The table lists net spin moment per atom and formation energy for 7 crystals of four elements. All values were calculated with PBEsol in GPAW 26.7.0.

```
crystal      structure  net moment per atom (μB)  formation energy (eV/atom)
MnFe3Co2Ni6         Pm                     1.468                      −0.010
MnFe2Co3Ni6       Pmm2                     1.337                      −0.040
AlFeBi2O6         Amm2                     0.364                      −1.634
SrCaFe2O4       P4/mmm                     0.728                      −2.019
RbKMnF4           I4mm                     0.714                      −2.533
TiTa2NbO8          P-1                     0.001                      −2.767
HfTi2NbO8         P422                     0.083                      −3.033
```

The net spin moment per atom is largest for MnFe3Co2Ni6 (1.468 μB) and smallest for TiTa2NbO8 (0.001 μB). Where the net spin moment per atom is larger, the formation energy is mostly higher too. SrCaFe2O4 does not follow this. Its net spin moment per atom is larger than that of AlFeBi2O6, 0.728 μB against 0.364 μB. Yet its formation energy is lower: −2.019 eV/atom against −1.634 eV/atom. 4 crystals contain oxygen. Their mean net spin moment per atom is 0.294 μB. For the others it is 1.173 μB.